For 12 crystals that contain zirconium, density, transverse speed of sound and Young's modulus were computed at the SevenNet-0 level with SevenNet, as listed below.

| crystal | structure | density (g/cm³) | transverse speed of sound (km/s) | Young's modulus (GPa) |
|---|---|---|---|---|
| ZrHf2Si3O12 | P1 | 4.104 | 2.454 | 63 |
| Zr3Ge3N8 | R3 | 5.105 | 2.535 | 92 |
| Zr3GeO8 | Pmmm | 5.247 | 3.894 | 210 |
| ZrHfS3O | Amm2 | 5.328 | 2.759 | 107 |
| ZrHfAl4C5 | R3m | 5.484 | 4.330 | 257 |
| BaZrO3 | cubic perovskite | 5.963 | 3.822 | 219 |
| ThZr2O6 | C2/m | 6.250 | 2.857 | 135 |
| ZrCoNiSi2 | I-4m2 | 6.412 | 2.757 | 134 |
| Zr6C5N | P-3m1 | 6.597 | 4.585 | 348 |
| Zr3HfMn8 | P3m1 | 8.584 | 1.493 | 55 |
| ZrHfN2 | P-3m1 | 10.308 | 3.211 | 281 |
| ZrWN2 | P3m1 | 11.397 | 2.937 | 267 |

- The Young's modulus ranges from 55 GPa for Zr3HfMn8 to 348 GPa for Zr6C5N.
- Where the transverse speed of sound is higher, the Young's modulus is usually higher too.
- Compare Zr3GeO8 with ZrWN2: transverse speed of sound 3.894 km/s and 2.937 km/s, Young's modulus 210 GPa and 267 GPa. Here the higher transverse speed of sound comes with the lower Young's modulus.
- The 4 crystals that contain nitrogen have a mean Young's modulus of 247 GPa, the others one of 148 GPa.